We worked through 11 films with (100) faces in GPAW, computing the ionisation energy, minimum direct gap and electron affinity of each with HSE06@PBE, and the results went into the table below. Before any of this, the crystal structures had been relaxed with PBE.

```
crystal           crystal structure                    film  ionisation energy (eV)  minimum direct gap (eV)  electron affinity (eV)
Si3Pb2C5(100)                    C2                  15.0 Å                   4.388                      1.5                    2.96
SiGe(100)                      Pmma         9.9 Å, H-capped                   4.879                      1.7                    3.19
Ga2InAsP2(100)                    –  8 Å, As at the surface                   5.524                      2.0                    3.60
Ga4In2AsP4N(100)                  –   8 Å, N at the surface                   5.654                      1.6                    4.03
Cd3Te2S(100)                  I-4m2                   4.5 Å                   5.810                      2.3                    3.49
Al2GaAs2P(100)                I-4m2                   4.0 Å                   5.938                      2.7                    3.40
Al2SeS(100)                  Pmn2_1                   3.7 Å                   6.133                      3.1                    3.09
LiAg3Cl4(100)                  C2/m                  12.8 Å                   7.158                      3.1                    4.08
BaClF(100)                   P4/nmm                  11.1 Å                   7.165                      6.2                    0.98
CdSO4(100)                   Pmn2_1                   9.9 Å                   8.982                      4.9                    4.42
MgSiO3(100)                    C2/m                  18.8 Å                   9.103                      6.4                    2.85
```

When we lined up minimum direct gap against ionisation energy, the crystals with a larger minimum direct gap mostly had a higher ionisation energy too, though not in every case. SiGe(100) and Ga4In2AsP4N(100) were among the cases that broke the trend. With 1.7 eV, SiGe(100) had a minimum direct gap that was larger than the 1.6 eV of Ga4In2AsP4N(100), and still its ionisation energy of 4.879 eV was lower than the 5.654 eV of Ga4In2AsP4N(100). Looking down the minimum direct gap column, MgSiO3(100) came out on top with 6.4 eV, while Si3Pb2C5(100) was at the other end with 1.5 eV.